The table lists the change in volume per atom, distance to the site's neighbours and density of states near the Fermi level of 10 point defects in crystals that contain aluminium. All values were calculated with r2SCAN in the unnamed code.

```
crystal    crystal structure                      defect  change in volume (%)  mean distance to neighbours (Å)  DOS within 0.4 eV of the Fermi level (states/eV per atom)
Al5Mo                 P6_322  Sn-doped, cell of 36 atoms                   1.4                             2.84                                                        0.2
Ti4AlRu5              P4/mmm                    12.5% Hf                   1.8                             2.86                                                        0.3
TiAl2W3C2               P3m1   V-doped, cell of 32 atoms                  -0.6                             2.04                                                        0.4
Al4CuIr                 R-3m  Fe-doped, cell of 24 atoms                  -1.3                             2.43                                                        0.4
AlAs               NiAs type  Ge-doped, cell of 72 atoms                   0.1                             2.64                                                        0.2
Al3Cu3Ag                 R3m                    16.7% Sn                   6.8                             3.14                                                        0.3
Al8Mo3                  C2/m  Ge-doped, cell of 33 atoms                   0.0                             2.77                                                        0.2
Ti3Mn8Al                P3m1   V-doped, cell of 36 atoms                  -0.6                             2.75                                                        1.1
ThAl8Pd4              I4/mmm                      25% Zn                   0.1                             2.71                                                        0.3
TiAl                  P4/mmm                    12.5% Zr                   2.6                             2.89                                                        0.8
```

A larger change in volume per atom tended to go with a larger distance to the site's neighbours in this table. An example that did not follow was Ge-doped AlAs against V-doped Ti3Mn8Al. The change in volume per atom was 0.1 % for Ge-doped AlAs and -0.6 % for V-doped Ti3Mn8Al, yet the distance to the site's neighbours of Ge-doped AlAs (2.64 Å) was smaller than that of V-doped Ti3Mn8Al (2.75 Å). The largest change in volume per atom in the table belonged to Al3Cu3Ag with 16.7% Sn (6.8 %), the smallest to Fe-doped Al4CuIr (-1.3 %).